**Computed mean nearest-neighbour distance and effective electron mass across crystals of four elements**

This table contains 13 crystals of four elements and their mean nearest-neighbour distance and effective electron mass, each calculated with LDA in VASP.

```
crystal             mean nearest-neighbour distance (Å)  electron mass (mₑ)
Ba2SrSn3O9 (P-3m1)                                2.198               0.194
CaSn2PbO6 (P4/mmm)                                2.168               0.266
Zn2SiGeN4 (Pc)                                    1.820               0.281
HfGe2SnO8 (I-4m2)                                 1.817               0.301
Y2GaInO6 (R3)                                     2.056               0.354
ScAlGa2O6 (R3)                                    1.910               0.395
La2AlGaS6 (C2/m)                                  2.465               0.432
BaSrHf2O6 (Fm-3m)                                 2.215               0.443
Zn2SiGeP4 (I-4)                                   2.276               0.479
ZrHfNi2Sn2 (R3m)                                  2.589               0.505
Th2SiGeO8 (I-4m2)                                 1.803               0.661
V4WMoO16 (C2)                                     1.738               0.680
LuScNb2O8 (I-4m2)                                 1.882               0.994
```

Within this set, the effective electron mass does not follow the mean nearest-neighbour distance in any clear way.